For 13 films that contain vanadium, the table gives the mean nearest-neighbour distance and maximum atomic spin moment. These are calculated values, obtained with PBEsol in VASP.

\begin{tabular}{lrrrr}
\hline
crystal & crystal structure & film & mean nearest-neighbour distance (Å) & max. spin moment of an atom (μB) \\
\hline
VMnAs(100) & P4/nmm & 8.9 Å & 2.4214 & 3.260 \\
VRh2Sn(100) & I4/mmm & 6.0 Å & 2.6381 & 1.968 \\
VPd3(100) & I4/mmm & 5.7 Å & 2.6372 & 1.602 \\
TaVO4(100) & Cmmm & 6.6 Å & 1.8782 & 1.462 \\
VPtSi(110) & half-Heusler & 6.1 Å & 2.4302 & 1.244 \\
VSnO4(100) & Cmmm & 13.0 Å & 1.9020 & 1.029 \\
VO2(001) & P4\_2/mnm & 7.0 Å & 1.8216 & 0.913 \\
VSi2(0001) & P6\_222 & 6.3 Å & 2.4720 & 0.890 \\
VWSi3Ge(010) & Amm2 & 6.8 Å & 2.5249 & 0.746 \\
HfTa2V2Si4(001) & – & 13 Å, V at the surface & 2.5844 & 0.741 \\
Sr2VO4(001) & – & 13 Å, Sr at the surface & 2.1005 & 0.692 \\
VAl3(100) & I4/mmm & 5.6 Å & 2.6412 & 0.614 \\
TiVSi2(100) & – & 7 Å, V at the surface & 2.5330 & 0.174 \\
\hline
\end{tabular}

In this table the maximum atomic spin moment and the mean nearest-neighbour distance show no clear relation to each other.